**Computed formation energy and maximum atomic spin moment for a set of crystals that contain oxygen**

The table lists the calculated formation energy and maximum atomic spin moment of 8 crystals that contain oxygen. All values were obtained with PBEsol in GPAW 26.7.0.

| crystal | structure | formation energy (eV/atom) | max. spin moment of an atom (μB) |
|---|---|---|---|
| CaLaNi2O6 | Fm-3m | −1.91 | 0.34 |
| Ti3VO8 | Immm | −2.89 | 0.83 |
| VCdO3 | Cmmm | −1.53 | 1.01 |
| BaNi2As2O8 | R-3 | −1.44 | 1.55 |
| MgSc4NiO8 | F-43m | −2.98 | 1.55 |
| Ba3Mn2O8 | R-3m | −2.33 | 1.57 |
| CaLaCo2O6 | Fm-3m | −2.04 | 1.59 |
| TaVO4 | Pmma | −2.44 | 1.59 |

In the table, the formation energy of BaNi2As2O8 (−1.44 eV/atom) is the highest, and that of MgSc4NiO8 (−2.98 eV/atom) the lowest. Ordering the crystals by formation energy gives no recognisable order in the maximum atomic spin moment.